### Crystals that contain germanium: Young's modulus, elastic constant C11, density and elastic constant C44

This table covers 14 crystals that contain germanium. It gives their Young's modulus, elastic constant C11, density and elastic constant C44, calculated with PET-OMat-S. The program was UPET 0.3.1.

<table>
<tr><th>crystal</th><th>Young's modulus (GPa)</th><th>C11 (GPa)</th><th>density (g/cm³)</th><th>C44 (GPa)</th></tr>
<tr><td>W3MoSi4Ge4 (I4mm)</td><td>330.52</td><td>399.8</td><td>10.01</td><td>142.9</td></tr>
<tr><td>Rh6SiGe (P4/mmm)</td><td>218.80</td><td>290.7</td><td>10.72</td><td>112.9</td></tr>
<tr><td>Li2CuGe (F-43m)</td><td>102.82</td><td>88.5</td><td>4.72</td><td>68.7</td></tr>
<tr><td>Mg4SiGeO8 (P3m1)</td><td>146.00</td><td>152.0</td><td>3.49</td><td>68.3</td></tr>
<tr><td>Fe6Si3GeSn2 (P-6m2)</td><td>72.19</td><td>204.3</td><td>6.98</td><td>66.4</td></tr>
<tr><td>Ge4C (I-4m2)</td><td>134.15</td><td>157.7</td><td>5.43</td><td>66.4</td></tr>
<tr><td>Hf2Ge2PI (P4mm)</td><td>117.74</td><td>180.0</td><td>9.10</td><td>54.5</td></tr>
<tr><td>Fe6Si2GeSn3 (P-6m2)</td><td>156.27</td><td>201.4</td><td>7.24</td><td>51.9</td></tr>
<tr><td>Be2GeSnAs4 (I-4)</td><td>103.36</td><td>103.6</td><td>4.90</td><td>51.8</td></tr>
<tr><td>CaAl2GeO6 (Fm-3m)</td><td>136.03</td><td>231.9</td><td>4.14</td><td>44.1</td></tr>
<tr><td>Si2Ge3Sn2C (R3m)</td><td>44.66</td><td>67.0</td><td>4.81</td><td>32.1</td></tr>
<tr><td>GePbTeS (R3m)</td><td>41.27</td><td>66.9</td><td>6.48</td><td>16.7</td></tr>
<tr><td>Li4InAgGe2 (R-3m)</td><td>34.96</td><td>82.0</td><td>5.04</td><td>12.9</td></tr>
<tr><td>CdGeBiN (P3m1)</td><td>32.49</td><td>80.2</td><td>6.98</td><td>4.1</td></tr>
</table>

The elastic constant C11 and the Young's modulus tend to rise together. A higher elastic constant C11 usually comes with a higher Young's modulus. An exception: Fe6Si3GeSn2 has a higher elastic constant C11 than Mg4SiGeO8 (204.3 GPa against 152.0 GPa). Its Young's modulus is lower all the same (72.19 GPa against 146.00 GPa).

Likewise, the elastic constant C11 of CaAl2GeO6, 231.9 GPa, is higher than that of Fe6Si2GeSn3, 201.4 GPa. The Young's modulus of CaAl2GeO6 is lower, however: 136.03 GPa compared with 156.27 GPa. W3MoSi4Ge4 has the highest Young's modulus in the table, 330.52 GPa. CdGeBiN has the lowest Young's modulus, 32.49 GPa.